### Calculated Fermi velocity and density of states near the Fermi level of crystals that contain gallium

Calculations with SCAN in GPAW provide the Fermi velocity and density of states near the Fermi level of the 9 crystals that contain gallium gathered in the table below. The geometries on which these values rest were obtained earlier by relaxation with PBE. The column of mean atomic masses is derived from the formulae and does not depend on the calculations.

```
crystal   structure  mean Fermi velocity (×10⁵ m/s)  mean atomic mass (u)  DOS within 0.2 eV of the Fermi level (states/eV per atom)
Sc2GaPt     Heusler                            5.73                  88.7                                                      0.478
TiGa2Ag     Heusler                            4.63                  73.8                                                      0.561
AlGaNi2      P4/mmm                            6.93                  53.5                                                      0.423
GaAlAs2      P4/mmm                            6.67                  61.6                                                      0.504
GaSb           Immm                           12.69                  95.7                                                      0.391
GaNiCuPt      F-43m                            5.32                  96.8                                                      0.527
GaSbAs2       P-4m2                            5.00                  85.3                                                      0.433
TiGa3        I4/mmm                            5.95                  64.3                                                      0.341
GaP         WC type                           11.17                  50.3                                                      0.357
```

The densities of states near the Fermi level range from 0.341 states/eV per atom for TiGa3 up to 0.561 states/eV per atom for TiGa2Ag. Comparing the density of states near the Fermi level with the Fermi velocity, one finds that a higher density of states near the Fermi level goes with a lower Fermi velocity in most of the table. The tendency does not hold everywhere. Compared with TiGa3, AlGaNi2 has the higher density of states near the Fermi level (0.423 states/eV per atom against 0.341 states/eV per atom) but a Fermi velocity that is higher, 6.93 ×10⁵ m/s against 5.95 ×10⁵ m/s.